Computed maximum atomic spin moment and degree of spin polarisation near the Fermi level of crystals of four elements

The table lists maximum atomic spin moment and degree of spin polarisation near the Fermi level for 12 crystals of four elements. All values were calculated with rVV10 in VASP 6.6.1. These calculations start from structures already relaxed with PBEsol.

```
crystal,structure,max. spin moment of an atom (μB),degree of spin polarisation (%)
HfTi2CrN4,Pmmm,2.0,8
Al4CoNi2Ru,Pmmm,0.3,9
GaFe4Os2Sn,Amm2,2.1,15
Fe2Ni2Pt3Ir,Pmmm,3.0,19
MnFe2Ni2Pt3,Pmmm,3.1,23
Sr2AlFeO6,P4/mmm,2.4,26
CoAu2Pd3Sn2,Pmm2,1.3,32
ZrHfV2N4,P4/mmm,1.1,40
Fe2Co3Ni2Pt,Pmmm,2.7,45
Fe2Ni2PdPt3,Pmmm,3.0,58
Fe2Ni2CuPt3,Pmmm,3.0,58
ZnCuSn2O6,R3,0.6,100
```

MnFe2Ni2Pt3 has the largest maximum atomic spin moment in the table, at 3.1 μB. Al4CoNi2Ru has the smallest, at 0.3 μB. The maximum atomic spin moment and the degree of spin polarisation near the Fermi level show no clear relation in this table. The mean maximum atomic spin moment is 2.8 μB among the 7 crystals that contain iron. It is 1.1 μB among the others.